# Table of gap between filled and empty levels, maximum atomic spin moment and maximum shift of a host atom for hydrogen interstitials

This table holds 17 hydrogen interstitials. For each one it gives the gap between filled and empty levels, maximum atomic spin moment and maximum shift of a host atom, as calculated with PBEsol in the unnamed code.

```
crystal    crystal structure                                                                     defect  gap between filled and empty levels (eV)  max. spin moment of an atom (μB)  max. shift of a host atom (Å)
ThRbCuS3                Cmcm                                           H interstitial, cell of 37 atoms                                      0.47                             0.328                            0.1
Cs2YAgBr6              Fm-3m                                           H interstitial, cell of 31 atoms                                      2.08                             0.722                            0.1
HfSiO4                I4_1/a                                           H interstitial, cell of 25 atoms                                      0.00                             0.127                            0.2
MgF2                P4_2/mnm                                           H interstitial, cell of 25 atoms                                      2.02                             0.583                            0.2
K6Si2O7               P2_1/c                                           H interstitial, cell of 31 atoms                                      0.00                             0.052                            0.2
GaCuW2O8                  P2                                           H interstitial, cell of 25 atoms                                      0.02                             0.275                            0.3
MnCdSe2                   Cm                                           H interstitial, cell of 33 atoms                                      0.70                             4.044                            0.3
ScAl2GaN4                 Pm    H interstitial, +3% biaxial strain in the (010) plane, cell of 33 atoms                                      0.00                             0.193                            0.3
ThTi2O6                 C2/c                                           H interstitial, cell of 37 atoms                                      0.14                             0.182                            0.3
HfTiO4                  C2/m                                           H interstitial, cell of 37 atoms                                      0.17                             0.355                            0.4
MgNiO3                   R-3                                           H interstitial, cell of 41 atoms                                      0.57                             0.692                            0.4
CaI2                    Pnnm                                           H interstitial, cell of 25 atoms                                      0.87                             0.413                            0.4
Na3VO4                 I-42m  H interstitial, +2.4% biaxial strain in the (001) plane, cell of 33 atoms                                      0.53                             0.507                            0.4
LuScSi2O7                 C2                                           H interstitial, cell of 34 atoms                                      0.00                             0.188                            0.6
Si3CO8                    C2                                           H interstitial, cell of 25 atoms                                      1.54                             0.248                            1.0
Ti2SnO6                   C2                                           H interstitial, cell of 37 atoms                                      0.47                             0.121                            1.0
K2MnF4                I4/mmm                                           H interstitial, cell of 29 atoms                                      0.27                             4.053                            2.0
```

In most cases, a crystal with a larger gap between filled and empty levels also has a larger maximum atomic spin moment. This is a tendency, not a law. The H interstitial in K2MnF4 and the H interstitial in Si3CO8 are a counterexample. With 1.54 eV against 0.27 eV, the H interstitial in Si3CO8 has the larger gap between filled and empty levels. But its maximum atomic spin moment is smaller: 0.248 μB, against 4.053 μB for the H interstitial in K2MnF4. Compare the H interstitial in Ti2SnO6 with the H interstitial in GaCuW2O8 as well. Their gaps between filled and empty levels are 0.47 eV and 0.02 eV, so the gap between filled and empty levels of the H interstitial in Ti2SnO6 is larger. Their maximum atomic spin moments are 0.121 μB and 0.275 μB. The maximum atomic spin moment of the H interstitial in Ti2SnO6 is thus smaller, which again goes against the trend. Of all crystals here, the H interstitial in K2MnF4 has the largest maximum atomic spin moment. Its value is 4.053 μB. The smallest maximum atomic spin moment belongs to the H interstitial in K6Si2O7, with 0.052 μB. The maximum atomic spin moment averages 0.275 μB over the 10 crystals that contain oxygen. Over the other crystals it averages 1.477 μB.